# Work function and density of states near the Fermi level of films with (0001) faces that contain zinc

What follows are calculated work function and density of states near the Fermi level for 7 films with (0001) faces that contain zinc. I did the calculations in VASP 6.6.1 at the PBEsol level.

\begin{tabular}{lrrrr}
\hline
crystal & crystal structure & film & work function (eV) & DOS within 0.2 eV of the Fermi level (states/eV per atom) \\
\hline
Mg9Zn6Sn5(0001) & – & 13 Å, Zn at the surface & 4.260 & 0.36 \\
ZnGa2(0001) & – & 7 Å, Ga at the surface & 3.780 & 0.43 \\
ZnAg2(0001) & – & 7 Å, Ag at the surface & 4.887 & 0.30 \\
Zn(0001) & hcp & 21.6 Å & 4.249 & 0.18 \\
ScZn3(0001) & P6\_3/mmc & 4.3 Å & 4.356 & 1.08 \\
ZnAlGa(0001) & R-3m & 20.6 Å & 4.263 & 0.32 \\
LiZn3(0001) & P6\_3/mmc & 6.4 Å & 4.245 & 0.38 \\
\hline
\end{tabular}

As far as I can tell, knowing the work function of a crystal in this set tells you little about its density of states near the Fermi level. The density of states near the Fermi level ranges from 0.18 states/eV per atom for Zn(0001) up to 1.08 states/eV per atom for ScZn3(0001).